## Point defects in crystals that contain cadmium: calculated distance to the site's neighbours, substitution energy and change in volume per atom

For 6 point defects in crystals that contain cadmium, the distance to the site's neighbours, substitution energy and change in volume per atom were determined by calculation. The method was PBE and the code was CP2K 2026.2.

\begin{tabular}{lrrrrr}
\hline
crystal & crystal structure & defect & mean distance to neighbours (Å) & substitution energy (eV) & change in volume (\%) \\
\hline
CdHg3Te4 & P-43m & Li-doped, cell of 32 atoms & 2.773 & -0.21 & -1.36 \\
Cd2TeSe & P-4m2 & V-doped, cell of 32 atoms & 2.630 & 0.95 & -0.87 \\
CdTe & Imm2 & As-doped, +1\% biaxial strain in the (110) plane, cell of 32 atoms & 2.622 & 1.34 & -0.95 \\
CdZnS2 & P-4m2 & Ga-doped, cell of 32 atoms & 2.391 & 0.91 & -0.04 \\
Mg3CdO4 & P4/mmm & F-doped, −1\% biaxial strain in the (001) plane, cell of 32 atoms & 2.331 & 0.64 & 2.83 \\
AlInCdO4 & R3m & Sn-doped, cell of 28 atoms & 2.081 & 4.30 & 4.39 \\
\hline
\end{tabular}

Values of the distance to the site's neighbours range from 2.081 Å for Sn-doped AlInCdO4 to 2.773 Å for Li-doped CdHg3Te4. A larger distance to the site's neighbours is, for the most part, accompanied by a smaller change in volume per atom. Comparing V-doped Cd2TeSe with As-doped CdTe illustrates a departure from the trend. With a distance to the site's neighbours of 2.630 Å against 2.622 Å, V-doped Cd2TeSe might be expected to follow the pattern, yet its change in volume per atom of −0.87 % is larger than the −0.95 % found for As-doped CdTe. Averaged over the 3 crystals that contain tellurium, the distance to the site's neighbours is 2.675 Å. For the other crystals the mean is 2.268 Å. Energies are quoted for neutral defects, with the pure elements serving as the reference for exchanged atoms.